### Calculated distance to the site's neighbours and change in volume per atom of point defects in crystals that contain arsenic

This table contains 7 point defects in crystals that contain arsenic. Their distance to the site's neighbours and change in volume per atom were not taken from experiment but calculated with PBEsol in VASP.

| crystal | crystal structure | defect | mean distance to neighbours (Å) | change in volume (%) |
|---|---|---|---|---|
| AlBAsN | Cm | 25% Sn, −1.5% biaxial strain in the (10-10) plane | 2.182 | 1.71 |
| B3BiSbAs | P3m1 | Se-doped, cell of 24 atoms | 2.263 | 1.02 |
| AlIn3As4 | R3m | 6.25% Si | 2.520 | -0.21 |
| AlIn3Sb2As2 | C2 | 25% Si | 2.554 | -3.04 |
| GaIn3As2N2 | P-4m2 | 25% Sn | 2.699 | 3.05 |
| In5SbAs4 | Cm | 10% Pb | 2.787 | 2.22 |
| SrInAs | P3m1 | 11.1% Na | 3.056 | -1.14 |

Of all entries, GaIn3As2N2 with 25% Sn has the largest change in volume per atom, at 3.05 %, and AlIn3Sb2As2 with 25% Si the smallest, at -3.04 %. No clear relation between the change in volume per atom and the distance to the site's neighbours is seen in this table. A mean change in volume per atom of -0.51 % is obtained for the 3 crystals that contain aluminium, compared with 1.29 % for the others.